# Computed estimated Vickers hardness, elastic constant C33 and volume per atom in crystals that contain aluminium

The table below lists the estimated Vickers hardness, elastic constant C33 and volume per atom of 7 crystals that contain aluminium, which I calculated with PET-MAD-S 1.6 in UPET 0.3.1.

| crystal | structure | estimated Vickers hardness (GPa) | C33 (GPa) | volume per atom (Å³) |
|---|---|---|---|---|
| AlB2P3 | I-4m2 | 14.44 | 265 | 14.248 |
| Al3PN2 | P3m1 | 11.42 | 342 | 13.171 |
| Al3As2P | P3m1 | 6.35 | 145 | 22.098 |
| Al4As3P | P-4m2 | 6.28 | 107 | 22.307 |
| Al2GaAs3 | P3m1 | 6.03 | 137 | 22.883 |
| AlGa4Sb5 | I-4m2 | 4.16 | 74 | 29.038 |
| Al2GaSb3 | I-4m2 | 4.04 | 74 | 29.343 |

If I average the elastic constant C33 over the 3 crystals that contain gallium, I get 95 GPa. For the rest the mean is 215 GPa. Where the elastic constant C33 is higher, the volume per atom is mostly smaller. I would point to Al2GaAs3 and Al4As3P as a case that goes against this. Although Al2GaAs3 has the higher elastic constant C33 (137 GPa, compared with 107 GPa), its volume per atom (22.883 Å³) is larger than that of Al4As3P (22.307 Å³).